Calculations with r2SCAN in VASP gave the change in volume per atom, maximum gap near the Fermi level and distance to the site's neighbours of the 13 point defects in crystals that contain silicon shown below.

```
crystal  crystal structure                      defect  change in volume (%)  max. gap near the Fermi level (eV)  mean distance to neighbours (Å)
Si3Ge5                P3m1                    3.33% Sb                  1.08                                0.33                            2.608
Si5Ge                   Cm  As-doped, cell of 36 atoms                  0.29                                0.39                            2.441
SiGe4                I-4m2                    6.25% Al                  0.69                                0.45                            2.453
SiPbC2                P3m1  Al-doped, cell of 36 atoms                  0.62                                0.49                            2.094
Si6GeC5               P31m                    16.7% Bi                 11.76                                0.59                            2.423
TiSiC2                P3m1  Sb-doped, cell of 32 atoms                  2.66                                1.12                            2.105
SiC               wurtzite   O-doped, cell of 36 atoms                  0.67                                1.25                            2.006
MgSiAs2              I-42d  Sn-doped, cell of 32 atoms                  2.12                                1.57                            2.594
Si5GeN8                 Cc  Ce-doped, cell of 28 atoms                  5.11                                1.87                            2.174
Zn2SiO4              I-42d  Ge-doped, cell of 28 atoms                  1.65                                3.11                            1.760
SiCO4               I4_1md                    12.5% Ga                  5.23                                3.95                            1.698
SiO2                rutile                      25% Na                 21.92                                4.10                            2.136
HfSiO4            I4_1/amd                      25% Al                  1.84                                5.76                            1.734
```

Of all entries, Si3Ge5 with 3.33% Sb has the largest distance to the site's neighbours, at 2.608 Å. SiCO4 with 12.5% Ga has the smallest, at 1.698 Å. A larger distance to the site's neighbours generally goes with a smaller maximum gap near the Fermi level.

Compare Sn-doped MgSiAs2 and Al-doped SiPbC2. The distance to the site's neighbours is larger for Sn-doped MgSiAs2 (2.594 Å) than for Al-doped SiPbC2 (2.094 Å), while the maximum gap near the Fermi level is larger for Sn-doped MgSiAs2 (1.57 eV) than for Al-doped SiPbC2 (0.49 eV). Another case concerns SiO2 with 25% Na and O-doped SiC. The distance to the site's neighbours is larger for SiO2 with 25% Na (2.136 Å versus 2.006 Å), and yet the maximum gap near the Fermi level of SiO2 with 25% Na (4.10 eV) is larger than that of O-doped SiC (1.25 eV).